Each row of the table is one of 8 crystals of space group Cmmm, and the columns give its Fermi velocity and lattice parameter b. The numbers were calculated in VASP with MS2.

| crystal | mean Fermi velocity (×10⁵ m/s) | b (Å) |
|---|---|---|
| NbMo | 7.64 | 4.579 |
| NbW | 7.55 | 4.535 |
| NbRe | 7.23 | 4.507 |
| TaNb | 5.36 | 4.653 |
| HfTa | 4.22 | 4.763 |
| ZrHf | 3.65 | 5.261 |
| HfTi | 2.99 | 5.036 |
| ScHf | 2.55 | 5.229 |

Of the crystals listed, NbMo has the highest Fermi velocity (7.64 ×10⁵ m/s) and ScHf the lowest (2.55 ×10⁵ m/s). As a rule, the lattice parameter b is smaller where the Fermi velocity is higher. This is a tendency, not a strict law. NbMo and NbRe go against this tendency. NbMo has the higher Fermi velocity of the two (7.64 ×10⁵ m/s against 7.23 ×10⁵ m/s), yet its lattice parameter b (4.579 Å) is larger than that of NbRe (4.507 Å).